### Calculated band gap, volume per atom and density for crystals that contain germanium

For 16 crystals that contain germanium, the band gap, volume per atom and density were calculated with vdW-DF-cx using SIESTA. The values are given below.

| crystal | structure | band gap (eV) | volume per atom (Å³) | density (g/cm³) |
|---|---|---|---|---|
| Ti2GeO6 | C222 | 3.75 | 18.65 | 2.615 |
| MgGa2GeN4 | I-4 | 1.84 | 11.87 | 5.113 |
| MgGeP2 | I-42d | 1.46 | 22.80 | 2.892 |
| GeSnO2 | Cm | 1.34 | 16.05 | 5.777 |
| GeSiC2 | P-6m2 | 1.21 | 15.03 | 3.445 |
| ZrGeO4 | P-4m2 | 0.76 | 10.74 | 5.869 |
| HfNiGe | half-Heusler | 0.63 | 16.44 | 10.431 |
| GeBi2Te4 | R-3m | 0.57 | 32.50 | 7.306 |
| GeSe2 | Ibam | 0.52 | 29.12 | 4.383 |
| GeSnSb4Te8 | C2/m | 0.15 | 31.89 | 6.319 |
| ZrTa3Si3Ge | Pm | 0.00 | 16.06 | 10.222 |
| ZrSi3Ge2C2 | P3m1 | 0.00 | 15.28 | 4.682 |
| CoPt3Si3Ge | Pm | 0.00 | 14.59 | 11.397 |
| Ni2PtSi2Ge | Pm | 0.00 | 13.19 | 9.262 |
| HfTaSi2Ge2 | C2 | 0.00 | 16.07 | 9.662 |
| TaNb3Si3Ge | Pm | 0.00 | 16.26 | 7.868 |

A mean band gap of 1.95 eV is obtained for the 3 crystals that contain oxygen, compared with 0.49 eV for the others. Where a crystal has a larger band gap than another, its density is in most cases lower. Exceptions exist, such as HfNiGe compared with ZrSi3Ge2C2. The band gap of HfNiGe (0.63 eV) is larger than that of ZrSi3Ge2C2 (0.00 eV), but its density (10.431 g/cm³) is higher than 4.682 g/cm³.